Data brief on point defects in crystals that contain sodium: gap between filled and empty levels, distance to the site's neighbours and change in volume per atom

For 16 point defects in crystals that contain sodium, I give the gap between filled and empty levels, distance to the site's neighbours and change in volume per atom below. These are calculated values, obtained with r2SCAN as implemented in VASP.

| crystal | crystal structure | defect | gap between filled and empty levels (eV) | mean distance to neighbours (Å) | change in volume (%) |
|---|---|---|---|---|---|
| Na2MgC2O6 | R-3 | Li-doped, cell of 44 atoms | 5.218 | 2.38 | -0.398 |
| NaCdSb | Pnma | 25% Te | 0.000 | 3.24 | 1.531 |
| Na3BiO4 | P2/c | Sn-doped, cell of 32 atoms | 0.439 | 2.09 | -0.678 |
| NaNbS2 | P6_3/mmc | Mg-doped, cell of 32 atoms | 0.000 | 2.70 | -0.937 |
| Na3AlP2 | Ibam | 12.5% Te | 0.000 | 2.84 | 5.244 |
| NaNO2 | Imm2 | F-doped, cell of 32 atoms | 1.552 | 1.95 | 0.786 |
| Na4AgCl5 | Immm | Te-doped, cell of 30 atoms | 0.289 | 2.93 | 2.812 |
| NaNO3 | R-3c | Li-doped, cell of 40 atoms | 3.547 | 2.19 | -2.758 |
| Cs2NaLaCl6 | Fm-3m | Ca-doped, cell of 40 atoms | 0.000 | 2.69 | 0.872 |
| Na3SbO4 | P2/c | 6.25% N | 1.446 | 2.02 | 1.128 |
| NaSnSb | P6_3mc | Si-doped, cell of 24 atoms | 0.000 | 2.98 | -2.797 |
| NaBiO3 | R-3 | Ag-doped, cell of 30 atoms | 0.133 | 2.46 | 0.593 |
| Na2O | antifluorite | Li-doped, cell of 48 atoms | 2.731 | 2.26 | -1.209 |
| NaCrSe2 | R-3m | Ca-doped, cell of 28 atoms | 0.000 | 2.93 | 0.927 |
| NaIO2F2 | Cmcm | Pb-doped, cell of 24 atoms | 0.000 | 2.44 | 7.181 |
| NaCrS2 | R-3m | 7.14% P | 0.402 | 2.36 | 0.347 |

Crystals with a larger gap between filled and empty levels mostly have a smaller distance to the site's neighbours, though not in every case. Compare Te-doped Na4AgCl5 with Pb-doped NaIO2F2: Te-doped Na4AgCl5 has the larger gap between filled and empty levels (0.289 eV versus 0.000 eV), but a distance to the site's neighbours (2.93 Å) that is larger than that of Pb-doped NaIO2F2 (2.44 Å). A second exception: Li-doped Na2MgC2O6 has the larger gap between filled and empty levels (5.218 eV against 0.439 eV for Sn-doped Na3BiO4), yet its distance to the site's neighbours is larger (2.38 Å against 2.09 Å).